Films with (100) faces: density of states near the Fermi level and work function

So what's in the table: 6 films with (100) faces, with density of states near the Fermi level and work function for each, worked out using MS2 in GPAW. For the structures, we started from ones relaxed with r2SCAN.

| crystal | crystal structure | film | DOS within 0.2 eV of the Fermi level (states/eV per atom) | work function (eV) |
|---|---|---|---|---|
| NaAlGe(100) | P4/nmm | 12.4 Å | 0.06 | 3.3 |
| CrO2(100) | P4_2/mnm | 11.0 Å | 0.24 | 6.6 |
| LaRhGe3(100) | I4mm | 6.6 Å | 0.36 | 4.0 |
| CoP(100) | Pnma | 12.5 Å | 0.43 | 5.1 |
| NiAg2Sn(100) | P4/nmm | 8.4 Å | 0.44 | 4.5 |
| CaPd2Ge2(100) | I4/mmm | 8.5 Å | 0.53 | 4.1 |

Of all the crystals listed, CrO2(100) comes out with the largest work function, 6.6 eV, while NaAlGe(100) has the smallest, 3.3 eV. There's no obvious trend connecting work function with density of states near the Fermi level in these data. The 3 crystals that contain germanium have a mean work function of 3.8 eV, the rest 5.4 eV.